## Films that contain titanium compared by electron affinity, ionisation energy and band gap

Each of the 6 films that contain titanium in the table has its electron affinity, ionisation energy and band gap listed, as calculated with HISS in the unnamed plane-wave code. The crystal structures had been relaxed with HSE06 before these calculations.

```
crystal        crystal structure    film  electron affinity (eV)  ionisation energy (eV)  band gap (eV)
MgTiO3(11-20)                R3c   7.6 Å                    3.14                    8.70            5.6
TiZnO3(10-11)                R-3   8.4 Å                    3.04                    8.36            5.3
TiO2(110)                   Pbcn  10.5 Å                    4.00                    9.04            5.0
Ti3Pb2O8(110)               C2/m  10.6 Å                    2.28                    6.64            4.4
Sr2TiO4(100)              I4/mmm   5.8 Å                    1.25                    5.14            3.9
BaTiS4(001)                 C2/c  13.9 Å                    3.46                    6.14            2.7
```

Crystals with a larger band gap mostly have a higher ionisation energy as well. The tendency does not hold for MgTiO3(11-20) and TiO2(110). The band gap of MgTiO3(11-20) is larger, at 5.6 eV against 5.0 eV, but its ionisation energy is lower: 8.70 eV against 9.04 eV. Of all entries, MgTiO3(11-20) has the largest band gap (5.6 eV) and BaTiS4(001) the smallest band gap (2.7 eV).